For 11 crystals of three elements, the density of states near the Fermi level, degree of spin polarisation near the Fermi level and net spin moment per atom below were calculated with PBEsol in CP2K. The geometries come from an earlier relaxation with another method, r2SCAN. The mean atomic mass is not a calculated result. It follows from the formula.

```
crystal   structure  DOS within 0.2 eV of the Fermi level (states/eV per atom)  degree of spin polarisation (%)  mean atomic mass (u)  net moment per atom (μB)
MnPtAs     P4_2/mmc                                                       0.42                              5.6                   108                     1.492
MnFe3Co2      P-3m1                                                       0.73                             12.3                    57                     2.350
MnPtSn     P4_2/mmc                                                       0.45                             14.3                   123                     1.439
MnRhAs        P-62m                                                       0.66                             31.8                    78                     1.126
AlFeCo2     Heusler                                                       0.26                             63.9                    50                     1.248
Fe3Co2Pt      P-3m1                                                       1.10                             72.1                    80                     2.175
VPb2O4       I4/mmm                                                       0.29                             87.6                    76                     0.139
TiTaO4        I-4m2                                                       0.71                             89.6                    49                     0.132
TiVO4         I-4m2                                                       0.51                             93.7                    27                     0.164
NaNiO2         C2/m                                                       0.18                             96.9                    28                     0.250
K2IrF6        P-3m1                                                       0.80                             98.1                    43                     0.111
```

At 2.350 μB, the net spin moment per atom of MnFe3Co2 is the largest. At 0.111 μB, that of K2IrF6 is the smallest. As a tendency, the degree of spin polarisation near the Fermi level is lower where the net spin moment per atom is larger.

An exception: Fe3Co2Pt has a larger net spin moment per atom than MnPtSn (2.175 μB against 1.439 μB), and still its degree of spin polarisation near the Fermi level of 72.1 % is higher than that of MnPtSn, 14.3 %. Those that contain iron, 3 in all, average 1.924 μB in net spin moment per atom. The remaining crystals average 0.607 μB.